## Crystals that contain tellurium: formation energy, density and volume per atom

Listed: formation energy, density and volume per atom of 7 crystals that contain tellurium, computed with vdW-DF-cx in SIESTA 5.4.2. The mean atomic mass is not a calculated result. It follows from the formula.

```
crystal             formation energy (eV/atom)  density (g/cm³)  volume per atom (Å³)  mean atomic mass (u)
Ge5Te2S3 (R-3m)                         -0.287              5.2                 22.67                  71.5
NbTeSe (P6_3mc)                         -0.646              6.7                 24.59                  99.8
ZrPd4Te5Se5 (P3m1)                      -0.387              7.3                 23.35                 103.3
NbReTe3S (P3m1)                         -0.205              8.1                 23.70                 115.7
CoPb2TeSe2 (P3m1)                       -0.208              8.6                 24.47                 126.5
SnPbTeSe (P4/mmm)                       -0.434              7.1                 31.02                 133.1
GeBi4Te7 (P-3m1)                        -0.223              7.6                 32.83                 150.1
```

A higher mean atomic mass mostly goes with a larger volume per atom here. Against this trend, the volume per atom of NbReTe3S (23.70 Å³) is smaller than that of NbTeSe (24.59 Å³), even though the mean atomic mass of NbReTe3S (115.7 u) is higher than that of NbTeSe (99.8 u). Of all entries, GeBi4Te7 has the largest volume per atom (32.83 Å³) and Ge5Te2S3 the smallest (22.67 Å³).

It is not shown by calculations of this kind that all these crystals can be made. Some have only been described on paper.